# Mean nearest-neighbour distance and formation energy of crystals of space group R-3m that contain silicon

Data: mean nearest-neighbour distance and formation energy of 10 crystals of space group R-3m that contain silicon, each value calculated in VASP with PBE.

```
crystal	mean nearest-neighbour distance (Å)	formation energy (eV/atom)
Si4C	2.092	0.2883
MgSiSb2	2.853	0.0720
Si4Ge	2.375	0.0127
MgSiAs2	2.625	-0.1160
MgSiP2	2.498	-0.2163
CoPdRu2Si8	2.391	-0.3058
CoNi4Si10	2.328	-0.3897
ZrSi5N8	1.853	-0.8077
MgSiN2	1.998	-0.9053
SiGeO4	1.660	-2.1138
```

Crystals with a higher formation energy mostly have a larger mean nearest-neighbour distance as well. Si4C and MgSiP2 run against this tendency. Si4C has the higher formation energy, 0.2883 eV/atom against −0.2163 eV/atom, but its mean nearest-neighbour distance, 2.092 Å, is smaller than the 2.498 Å of MgSiP2.